Computed elastic constant C44, elastic constant C33 and elastic constant C13 for crystals that contain gallium

The table below lists the elastic constant C44, elastic constant C33 and elastic constant C13 of 20 crystals that contain gallium, calculated with SevenNet-0 in SevenNet 0.13.0.

| crystal | C44 (GPa) | C33 (GPa) | C13 (GPa) |
|---|---|---|---|
| VGaO3 (R-3) | 45.6 | 256.6 | 142.67 |
| ScGaO3 (R32) | 70.8 | 271.9 | 127.18 |
| ScGa2InO6 (P-3m1) | 86.8 | 246.7 | 123.77 |
| La2ScGaO6 (P-6m2) | 74.9 | 197.8 | 116.27 |
| YGaN2 (R-3m) | 57.2 | 260.0 | 115.86 |
| ZnCrGaFe (P4mm) | 64.7 | 150.1 | 106.37 |
| Y3GaN4 (R-3m) | 67.7 | 258.1 | 102.42 |
| ScGa2InO6 (P3m1) | 62.9 | 258.6 | 100.34 |
| Al2GaInO6 (P-6m2) | 67.5 | 259.7 | 91.75 |
| GaIn2BiO6 (R3) | 46.8 | 159.5 | 81.79 |
| Al2Ga4AsN5 (P3m1) | 23.0 | 156.2 | 53.82 |
| Ga6AsP5 (R3) | 27.7 | 127.5 | 46.96 |
| Sc2GaInSe6 (R3) | 13.6 | 89.1 | 46.66 |
| Al3Ga2As4P (R3m) | 28.9 | 118.8 | 40.72 |
| Al2GaAs3 (P3m1) | 28.3 | 116.4 | 38.78 |
| GaIn4Sb3As2 (I-4m2) | 16.7 | 56.4 | 33.76 |
| GaAlSb2 (R3m) | 15.7 | 71.1 | 32.27 |
| AlGaInSb3 (P3m1) | 13.6 | 64.6 | 30.77 |
| GaIn3Sb2As2 (P3m1) | 13.5 | 69.9 | 28.99 |
| Li6Ga5Cd (P3m1) | 3.6 | 59.0 | 24.36 |

The highest elastic constant C44 in the table belongs to ScGa2InO6 (P-3m1) (86.8 GPa), the lowest to Li6Ga5Cd (3.6 GPa). The elastic constant C44 and the elastic constant C13 tend to rise together: where the elastic constant C44 is higher, the elastic constant C13 is mostly higher too.

Y3GaN4 and VGaO3 run against this tendency. Y3GaN4 has the higher elastic constant C44 of the two (67.7 GPa and 45.6 GPa), while its elastic constant C13 is lower (102.42 GPa and 142.67 GPa). Likewise, Al2GaInO6 has a higher elastic constant C44 than YGaN2 (67.5 GPa versus 57.2 GPa), while its elastic constant C13 is lower, at 91.75 GPa against 115.86 GPa. A mean elastic constant C44 of 65.0 GPa is found for the 7 crystals that contain oxygen, compared with 28.8 GPa for the rest.